Below are the minimum direct gap and minimum optical phonon frequency of 11 crystals that contain lead. These were computed, not measured. We used rev-vdW-DF2 as run in VASP 6.6.1.

```json
[
  {"crystal": "CdPbSeS (R3m)", "minimum direct gap (eV)": 1.225, "min. optical phonon at Γ (cm⁻¹)": 59.8},
  {"crystal": "PbBr2 (P6_3mc)", "minimum direct gap (eV)": 2.419, "min. optical phonon at Γ (cm⁻¹)": 20.3},
  {"crystal": "PbCl2 (P6_3mc)", "minimum direct gap (eV)": 3.020, "min. optical phonon at Γ (cm⁻¹)": 24.9},
  {"crystal": "SnPbO2 (P4mm)", "minimum direct gap (eV)": 1.891, "min. optical phonon at Γ (cm⁻¹)": 97.7},
  {"crystal": "Sc2Pb2Se5 (P-3m1)", "minimum direct gap (eV)": 0.988, "min. optical phonon at Γ (cm⁻¹)": 34.2},
  {"crystal": "PbI2 (P6_3mc)", "minimum direct gap (eV)": 2.139, "min. optical phonon at Γ (cm⁻¹)": 15.0},
  {"crystal": "SiPbSbP (R3m)", "minimum direct gap (eV)": 1.092, "min. optical phonon at Γ (cm⁻¹)": 42.1},
  {"crystal": "PbO (P4/nmm)", "minimum direct gap (eV)": 2.187, "min. optical phonon at Γ (cm⁻¹)": 81.7},
  {"crystal": "Pb2SO (P-4m2)", "minimum direct gap (eV)": 0.418, "min. optical phonon at Γ (cm⁻¹)": -128.1},
  {"crystal": "CdPb2I6 (P3m1)", "minimum direct gap (eV)": 2.014, "min. optical phonon at Γ (cm⁻¹)": 15.0},
  {"crystal": "PbZrO3 (P4mm)", "minimum direct gap (eV)": 2.626, "min. optical phonon at Γ (cm⁻¹)": -54.1}
]
```

Of all the crystals, PbCl2 reached the largest minimum direct gap: 3.020 eV. Pb2SO had the smallest minimum direct gap: 0.418 eV. Minimum direct gap and minimum optical phonon frequency showed no clear relation in this table. In PbCl2 3.020 eV, PbBr2 2.419 eV, PbI2 2.139 eV, one element moved down its group. The minimum direct gap fell without a break. Negative values in the phonon table were imaginary frequencies. They showed that the structure was not stable in this form.